The table below lists 6 films that contain tin together with their electron affinity and band gap, all of which were calculated with RPBE in SIESTA 5.4.2.

| crystal | crystal structure | film | electron affinity (eV) | band gap (eV) |
|---|---|---|---|---|
| Si2Sn3O10(001) | – | 8 Å, Si at the surface | 7.4 | 0.321 |
| SnO2(001) | – | 8 Å, Sn at the surface | 5.8 | 0.366 |
| GeSn(001) | Pmma | 6.3 Å, H-capped | 4.3 | 0.550 |
| MgSnAs2(11-20) | R3m | 4.3 Å | 3.9 | 1.242 |
| Hf2Sn3O10(001) | – | 8 Å, Hf at the surface | 3.7 | 1.206 |
| Sn4PbTe5(110) | I4/mmm | 6.4 Å | 3.3 | 0.826 |

As a tendency, the crystals whose electron affinity is larger show a smaller band gap, even if a few do not fit. A counterexample is provided by MgSnAs2(11-20), whose electron affinity of 3.9 eV is larger than the 3.3 eV of Sn4PbTe5(110), while its band gap (1.242 eV) is nevertheless larger than the 0.826 eV of Sn4PbTe5(110).